Using r2SCAN as implemented in GPAW 26.7.0, the maximum atomic spin moments were calculated for 6 crystals of space group C2/c that contain oxygen. The results are shown below. The mean atomic mass in the table is simply derived from the formula of each crystal.

| crystal | max. spin moment of an atom (μB) | mean atomic mass (u) |
|---|---|---|
| Mn2CrO4 | 4.275 | 32.27 |
| NaFeSn2O6 | 4.089 | 41.22 |
| CaFeSi2O6 | 3.600 | 24.81 |
| Sr2MnO3 | 4.185 | 46.36 |
| FeSbO2F2 | 4.138 | 41.27 |
| FeH2SO5 | 3.580 | 18.88 |

As a rule, the maximum atomic spin moment and the mean atomic mass rise together here, although the rule need not hold for every pair. Check Mn2CrO4 and FeSbO2F2 for yourself. Mn2CrO4 has the larger maximum atomic spin moment (4.275 μB, against 4.138 μB for FeSbO2F2), yet its mean atomic mass (32.27 u) is lower than that of FeSbO2F2 (41.27 u). In this set, no crystal has a maximum atomic spin moment above that of Mn2CrO4 (4.275 μB), and none has one below that of FeH2SO5 (3.580 μB).